Calculated maximum gap near the Fermi level and maximum atomic spin moment for 6 carbon-doped crystals are given in the table. The calculations used LDA as implemented in SIESTA 5.4.2. The geometries used here come from an earlier relaxation with r2SCAN.

```
crystal	crystal structure	defect	max. gap near the Fermi level (eV)	max. spin moment of an atom (μB)
Cu2ZnSnS4	I-4	C-doped, cell of 32 atoms	0.25	0.0
Al3Ga2InN6	Cm	C-doped, cell of 36 atoms	1.43	0.5
Mg3N2	P6_3/mmc	C-doped, cell of 70 atoms	0.72	0.5
Al4GaInN6	Cm	C-doped, cell of 48 atoms	2.19	0.5
Si3Ge3N8	Pm	C-doped, cell of 28 atoms	2.71	0.6
LiGe2N3	Cmc2_1	C-doped, cell of 36 atoms	1.83	0.6
```

- There is a general tendency for the maximum atomic spin moment to be larger in crystals whose maximum gap near the Fermi level is larger, with some departures.
- One departure from the trend: C-doped Al4GaInN6 has a larger maximum gap near the Fermi level than C-doped LiGe2N3 (2.19 eV versus 1.83 eV), while its maximum atomic spin moment is smaller (0.5 μB versus 0.6 μB).
- At the upper end of the maximum gap near the Fermi level values is C-doped Si3Ge3N8 with 2.71 eV. At the lower end is C-doped Cu2ZnSnS4 with 0.25 eV.